The following table holds calculated values of the net spin moments per atom for 8 crystals of space group R3. The calculations were done with PBEsol in GPAW. The crystal structures had been relaxed with PBE before these calculations were made. No calculation was needed for the mean atomic mass, since it follows from the formula.

| crystal | net moment per atom (μB) | mean atomic mass (u) |
|---|---|---|
| ZrFe2PbO6 | 0.000 | 51 |
| Ni3TeO6 | 0.200 | 40 |
| YFeBi2O6 | 0.500 | 66 |
| ScNi2RuO6 | 0.270 | 36 |
| CoNi2TeO6 | 0.300 | 40 |
| Ti2FeCoO6 | 0.700 | 31 |
| Ti2AlRuO6 | 0.085 | 32 |
| TiAl3O6 | 0.100 | 22 |

Of all crystals listed, Ti2FeCoO6 has the largest net spin moment per atom, at 0.700 μB, and ZrFe2PbO6 the smallest, at 0.000 μB. In this table, the net spin moment per atom does not follow the mean atomic mass in any clear way. The mean net spin moment per atom is 0.400 μB among the 3 crystals that contain iron and 0.191 μB among the others.